Comparison of mean nearest-neighbour distance and surface energy across films that contain tantalum

Below are the mean nearest-neighbour distance and surface energy of 18 films that contain tantalum. Every value was computed with PET-OMAD-S using UPET 0.3.1.

| crystal | crystal structure | film | mean nearest-neighbour distance (Å) | surface energy (J/m²) |
|---|---|---|---|---|
| TaSiAs(100) | P4/nmm | 5.2 Å | 2.58 | 2.13 |
| TiTaAl4(010) | Amm2 | 3.9 Å | 2.71 | 1.94 |
| HfTaNb2C3(11-20) | R3m | 4.8 Å | 2.10 | 3.14 |
| TaNbN(11-20) | P3m1 | 4.6 Å | 2.05 | 2.78 |
| MgTaN2(110) | P4/mmm | 4.4 Å | 2.10 | 1.14 |
| TaNbAsP(100) | Imm2 | 8.4 Å | 2.49 | 2.55 |
| TaNbW2(001) | C2/c | 6.9 Å | 2.69 | 2.94 |
| TaCrC2(11-20) | P-6m2 | 5.4 Å | 1.96 | 2.15 |
| TaV(100) | Cmmm | 8.0 Å | 2.56 | 2.64 |
| TiTa2VC4(010) | C2/m | 6.1 Å | 2.03 | 3.58 |
| TaAgS3(110) | Cmcm | 13.0 Å | 2.44 | 0.95 |
| TaNb(100) | P2_1/m | 5.6 Å | 2.69 | 2.67 |
| TiTaAl2Ru4(11-20) | R-3m | 4.3 Å | 2.50 | 2.60 |
| Ta2WMoSi8(010) | Cmm2 | 8.0 Å | 2.55 | 2.24 |
| TaWMo(010) | Fmm2 | 11.3 Å | 2.70 | 3.03 |
| TaMo(110) | CsCl type | 4.5 Å | 2.62 | 2.84 |
| Ta5Nb(100) | P2/m | 11.4 Å | 2.73 | 2.74 |
| TaVC2(110) | P4/mmm | 4.3 Å | 2.03 | 1.62 |

Set against each other, the mean nearest-neighbour distance and the surface energy of these crystals show no clear connection. The surface energy ranges from 0.95 J/m² for TaAgS3(110) up to 3.58 J/m² for TiTa2VC4(010).